Calculated mean nearest-neighbour distance, effective electron mass, effective hole mass and density of crystals that contain indium

In this exercise we examine 15 crystals that contain indium. The table reports their mean nearest-neighbour distance, effective electron mass, effective hole mass and density, each calculated with r2SCAN+rVV10 as implemented in the unnamed code.

```
crystal             mean nearest-neighbour distance (Å)  electron mass (mₑ)  hole mass (mₑ)  density (g/cm³)
Sc4InN5 (C2/m)                                    2.222                0.42            0.55             5.24
AlGaIn4N6 (Cm)                                    2.028                0.10            0.28             6.44
Lu3GaInN5 (R3m)                                   2.295                0.42            0.66            10.53
Al3GaInP5 (R3m)                                   2.376                0.35            0.36             3.27
AlIn3O6 (R3)                                      1.988                0.24            2.68             6.79
Y3GaInN5 (R3m)                                    2.338                0.46            0.68             6.63
Ga2In3P5 (I-4m2)                                  2.444                0.11            0.19             4.57
AlInBN3 (P3m1)                                    1.753                0.28            0.58             5.14
AlGaIn2O6 (R3)                                    1.948                0.26            1.68             6.68
In4Se3S (R3m)                                     2.615                0.12            0.23             5.27
Sc4InN5 (Immm)                                    2.232                0.33            0.49             5.24
GaIn3Te2Se2 (P3m1)                                2.683                0.12            0.20             5.50
Al3GaInAs5 (R3m)                                  2.463                0.10            0.24             4.48
Sc3AlInN5 (R3m)                                   2.202                0.49            0.63             5.26
ZnIn2SnO6 (R3)                                    2.047                0.20            2.02             7.09
```

In most cases, the crystals whose effective hole mass is larger are those whose mean nearest-neighbour distance is smaller. One exception is Y3GaInN5. Its effective hole mass of 0.68 mₑ exceeds the 0.28 mₑ of AlGaIn4N6, while its mean nearest-neighbour distance, at 2.338 Å, is larger than that of AlGaIn4N6, at 2.028 Å. The largest mean nearest-neighbour distance in the table belongs to GaIn3Te2Se2 (2.683 Å), the smallest to AlInBN3 (1.753 Å).